**Computed formation energies for crystals that contain mercury**

The table below lists the formation energies of 10 crystals that contain mercury, which I calculated with PBE in VASP. The mean atomic mass follows from the formula alone and is not a result of the calculations.

| crystal | mean atomic mass (u) | formation energy (eV/atom) |
|---|---|---|
| CsHg4As3 (P4/mmm) | 145.0 | 0.007 |
| ZnHg2Te2S (Cm) | 125.6 | −0.264 |
| Hg4SeS3 (C2/m) | 122.2 | 0.034 |
| Hg2Sn2TeS3 (Pmmm) | 107.8 | −0.171 |
| Dy7Mn4Ga12Hg (P4/m) | 99.8 | −0.424 |
| Cs2HgO2 (I4/mmm) | 99.7 | −1.040 |
| NaSc3HgSb3As (R3m) | 88.7 | −0.351 |
| Zn2Hg2PbO5 (C2/m) | 81.9 | −0.683 |
| Mg5Hg3Se4S4 (R3m) | 73.0 | −0.881 |
| Mg2HgGeO4 (R3m) | 48.2 | −1.626 |

As a rule, though with some exceptions, I find a higher formation energy for crystals whose mean atomic mass is higher. For Cs2HgO2 and Zn2Hg2PbO5, the trend is reversed: Cs2HgO2 has the higher mean atomic mass of the two (99.7 u and 81.9 u), but the formation energy of Cs2HgO2 (−1.040 eV/atom) is lower than that of Zn2Hg2PbO5 (−0.683 eV/atom). I find a mean formation energy of −1.116 eV/atom for the 3 crystals that contain oxygen, and −0.293 eV/atom for the rest. In this set, the formation energy is highest for Hg4SeS3 and lowest for Mg2HgGeO4.